# Data on net spin moment per atom and bulk modulus for crystals that contain oxygen

This table gives the net spin moment per atom and bulk modulus of 10 crystals that contain oxygen. Every value was computed with r2SCAN using the unnamed plane-wave code.

| crystal | net moment per atom (μB) | bulk modulus (GPa) |
|---|---|---|
| Sr2MgReO6 (Fm-3m) | 0.10 | 147.2 |
| Ba2AlRuO6 (Fm-3m) | 0.30 | 175.1 |
| MnHgO3 (cubic perovskite) | 0.61 | 202.2 |
| BaCaAlRuO6 (F-43m) | 0.30 | 183.2 |
| MnCO3 (R-3c) | 0.00 | 112.4 |
| HfTiNi2O6 (R3) | 0.40 | 187.8 |
| ZnCr2O4 (I4_1/amd) | 0.00 | 200.2 |
| MgCr2O4 (I4_1/amd) | 0.00 | 188.0 |
| CrBiO3 (R32) | 0.60 | 158.0 |
| Ba2NbRuO6 (Fm-3m) | 0.10 | 180.6 |

No clear relation between net spin moment per atom and bulk modulus appears in this table. Similar net spin moment per atom need not mean similar bulk modulus: MnHgO3 (0.61 μB, 202.2 GPa) and CrBiO3 (0.60 μB, 158.0 GPa) show this.